# Crystals that contain tin: mean nearest-neighbour distance, density and formation energy

I calculated the mean nearest-neighbour distance, density and formation energy of 9 crystals that contain tin with PBE in VASP, and the table below lists the results. The mean atomic mass is determined by the formula and is not a computed result.

```
crystal         structure  mean nearest-neighbour distance (Å)  density (g/cm³)  formation energy (eV/atom)  mean atomic mass (u)
MgSnSb2              Ima2                               2.9888             5.81                     −0.0511                    97
Cu5PdSn2             Pmm2                               2.6744             9.19                     −0.0960                    83
SnBiSbS4            I-4m2                               2.7756             5.31                     −0.2410                    83
Li2Ag2Sn2SbAs3       Fmm2                               2.6807             5.44                     −0.1897                    81
TiSnSe4               I-4                               2.4425             4.17                     −0.5802                    80
AuSn2SbO6            Pmm2                               2.1107             7.76                     −1.0104                    65
MnSnS2               C2/m                               2.6830             4.73                     −0.4212                    59
Si6Ge9Sn             P3m1                               2.4446             4.24                      0.0575                    59
Zn2CdSnO4            Amm2                               2.0690             5.53                     −1.1457                    53
```

In this set the mean nearest-neighbour distance is smallest for Zn2CdSnO4 (2.0690 Å) and largest for MgSnSb2 (2.9888 Å). I see the mean nearest-neighbour distance and the mean atomic mass rising together in most cases: a crystal with a larger mean nearest-neighbour distance usually has a higher mean atomic mass. An exception I find is MnSnS2, whose mean nearest-neighbour distance (2.6830 Å) is larger than that of TiSnSe4 (2.4425 Å) while its mean atomic mass (59 u) is lower than that of TiSnSe4 (80 u). I note that Cu5PdSn2 and MnSnS2 share nearly the same mean nearest-neighbour distance (2.6744 Å, 2.6830 Å) but differ clearly in mean atomic mass (83 u, 59 u).